# The effective electron mass, effective hole mass and minimum direct gap of crystals that contain selenium

The table below lists the effective electron mass, effective hole mass and minimum direct gap of 11 crystals that contain selenium, calculated with PW91 in FLEUR. The crystal structures used here had been relaxed beforehand with PBEsol. Unlike the other columns, the mean atomic mass is not calculated but simply read off from the formula.

| crystal | structure | electron mass (mₑ) | mean atomic mass (u) | hole mass (mₑ) | minimum direct gap (eV) |
|---|---|---|---|---|---|
| CdSe | zinc blende | 0.06 | 95.7 | 0.1 | 0.557 |
| Zn2TeSe | P3m1 | 0.09 | 84.3 | 0.2 | 0.535 |
| MgZnSe2 | R3m | 0.13 | 61.9 | 0.3 | 1.653 |
| BeSe | zinc blende | 0.35 | 44.0 | 0.4 | 4.397 |
| NaScSe2 | R-3m | 0.65 | 56.5 | 0.4 | 1.919 |
| CdPbSe2 | R-3m | 0.19 | 119.4 | 0.4 | 0.748 |
| NaYSe2 | R-3m | 0.50 | 67.5 | 0.4 | 2.748 |
| ZnPbTeSe | P3m1 | 0.31 | 119.8 | 0.5 | 1.472 |
| Bi2SeO2 | I4/mmm | 0.17 | 105.8 | 0.5 | 1.507 |
| NaInSe2 | R-3m | 0.34 | 73.9 | 0.6 | 1.291 |
| Bi2SeCl2O | P-4m2 | 0.29 | 97.3 | 0.6 | 1.467 |

The minimum direct gap ranges from 0.535 eV for Zn2TeSe up to 4.397 eV for BeSe. In most cases, a crystal with a larger effective electron mass also has a larger minimum direct gap, though this should be read as a tendency rather than a strict rule. NaInSe2 is one case that doesn't fit. Its effective electron mass of 0.34 mₑ is larger than the 0.13 mₑ of MgZnSe2. Its minimum direct gap of 1.291 eV is smaller than the 1.653 eV of MgZnSe2. A further exception appears when we compare NaScSe2 with BeSe. Although NaScSe2 has a larger effective electron mass than BeSe, 0.65 mₑ as opposed to 0.35 mₑ, its minimum direct gap is smaller, at 1.919 eV compared with 4.397 eV.